Calculated volume per atom and band gap of crystals that contain caesium

We calculated the volume per atom and band gap of 16 crystals that contain caesium with PBE, using SIESTA 5.4.2, and the results are given below.

| crystal | volume per atom (Å³) | band gap (eV) |
|---|---|---|
| CsF (CsCl type) | 23.783 | 6.147 |
| CsAlO2 (Fd-3m) | 17.403 | 4.226 |
| Cs2NaYBr6 (Fm-3m) | 36.436 | 4.140 |
| CsMgBr3 (P6_3/mmc) | 34.547 | 4.080 |
| Cs6Br4O (R-3c) | 44.108 | 1.927 |
| CsAuSe (Cmcm) | 38.225 | 1.702 |
| CsPbI3 (P4/mbm) | 51.099 | 1.589 |
| Cs2GaBSe6 (P2_1) | 33.292 | 1.572 |
| Cs2SnPbI6 (P4/mmm) | 51.249 | 0.835 |
| Cs2PdI2F4 (C2/m) | 30.279 | 0.524 |
| CsKINO8 (I-4m2) | 19.402 | 0.000 |
| CsP2 (cubic Laves) | 24.671 | 0.000 |
| CsMn2P2 (I4/mmm) | 21.526 | 0.000 |
| CsCuCl3 (P6_3/mmc) | 27.784 | 0.000 |
| Cs2MnFeS4 (Imm2) | 29.501 | 0.000 |
| Cs2BaZrS4 (P-3m1) | 31.324 | 0.000 |

We saw no clear link between the volume per atom and the band gap of these crystals. Taken as a group, the 3 crystals that contain bromine averaged 3.382 eV in band gap, the remaining ones 1.277 eV.